### Formation energy, density and mean nearest-neighbour distance in crystals that contain bismuth

The formation energy, density and mean nearest-neighbour distance shown here were calculated for 11 crystals that contain bismuth with UPET at the PET-MAD-S 1.6 level. Mean atomic mass follows from the formula alone and is not a result of the calculations.

| crystal | structure | formation energy (eV/atom) | density (g/cm³) | mean atomic mass (u) | mean nearest-neighbour distance (Å) |
|---|---|---|---|---|---|
| NaBi | NiAs type | 0.05 | 6.3 | 115.98 | 3.015 |
| AgBiS | Pnma | -0.13 | 6.9 | 116.30 | 2.526 |
| ZnSiBiP | R3m | 0.22 | 5.7 | 83.35 | 2.434 |
| GeBiSbTe4 | I-4m2 | -0.02 | 6.6 | 130.54 | 3.008 |
| In2AuBi | F-43m | 0.08 | 10.4 | 158.90 | 3.201 |
| Ga2BiSb | R3m | -0.13 | 6.4 | 117.55 | 2.687 |
| CuSnBi2 | Pm | 0.19 | 9.5 | 150.05 | 2.879 |
| Ag9AuBi2 | Cmmm | 0.06 | 11.3 | 132.15 | 2.932 |
| Zn6GaBi | R-3m | 0.15 | 7.7 | 83.87 | 2.648 |
| Mg3BiAs2P | P-6m2 | -0.24 | 3.7 | 66.10 | 2.579 |
| In6BiSb | P-6m2 | 0.14 | 7.0 | 127.46 | 3.124 |

- Most crystals with a higher mean atomic mass also have a higher density, with some exceptions.
- Compare GeBiSbTe4 and Zn6GaBi. With 130.54 u, the mean atomic mass of GeBiSbTe4 is higher than the 83.87 u of Zn6GaBi, yet its density, 6.6 g/cm³, is lower than 7.7 g/cm³.
- Density is mean atomic mass over volume per atom. For GeBiSbTe4, the volume per atom is 32.91 Å³, against 18.07 Å³ for Zn6GaBi. This is why GeBiSbTe4 is the less dense of the two, even though its atoms are heavier.